The following table covers 8 crystals of space group Pmmm and gives their maximum zone-centre phonon frequency without LO shift and density as calculated with MACE-MPA-0 in MACE.

```
crystal      max. phonon at Γ, no LO shift (cm⁻¹)  density (g/cm³)
CaMgSO                                     551.84            2.543
CaCuSeO                                    364.29            4.408
Ti3MoN4                                    534.69            6.362
ZrHfSn2O8                                  740.30            6.840
Ti3WSi2Ge2                                 327.99            7.150
Mn2FeNi12Pt                                251.24            9.559
Hf4P3C                                     436.53           10.372
ZrHf3C3O                                   584.59           11.305
```

At 11.305 g/cm³, the density of ZrHf3C3O is the highest in the set. CaMgSO has the lowest, 2.543 g/cm³. Across the table, the density and the maximum zone-centre phonon frequency without LO shift vary without a clear connection. Crystals that contain hafnium, 3 in all, average 9.506 g/cm³ in density, against 6.004 g/cm³ for the remainder. Whether all of these crystals can be made lies outside what these calculations show, and some of them exist only on paper.